### Crystals that contain oxygen: calculated density of states near the Fermi level and volume per atom

Using VASP at the mBEEF level, I obtained the density of states near the Fermi level and volume per atom for 12 crystals that contain oxygen, as tabulated below.

<table>
<tr><th>crystal</th><th>structure</th><th>DOS within 0.2 eV of the Fermi level (states/eV per atom)</th><th>volume per atom (Å³)</th></tr>
<tr><td>LiAuIr2O6</td><td>R3</td><td>0.58</td><td>10.69</td></tr>
<tr><td>SrEuTi2O6</td><td>I-42m</td><td>1.05</td><td>11.92</td></tr>
<tr><td>La3GaO</td><td>Pm-3m</td><td>0.63</td><td>24.81</td></tr>
<tr><td>ZrO</td><td>P-62m</td><td>0.03</td><td>12.83</td></tr>
<tr><td>NaLiIr2O6</td><td>R3</td><td>0.54</td><td>10.23</td></tr>
<tr><td>BaTaO3</td><td>cubic perovskite</td><td>0.24</td><td>13.67</td></tr>
<tr><td>RuO2</td><td>rutile</td><td>0.49</td><td>10.37</td></tr>
<tr><td>IrO2</td><td>rutile</td><td>0.48</td><td>10.55</td></tr>
<tr><td>Sr2TaFeO6</td><td>P4/mmm</td><td>0.15</td><td>12.77</td></tr>
<tr><td>Mg2Sc6O</td><td>Fm-3m</td><td>0.94</td><td>21.17</td></tr>
<tr><td>BaScO3</td><td>cubic perovskite</td><td>1.13</td><td>14.91</td></tr>
<tr><td>La2CuO4</td><td>I4/mmm</td><td>0.11</td><td>14.38</td></tr>
</table>

I find no clear relation between the density of states near the Fermi level and the volume per atom in this set.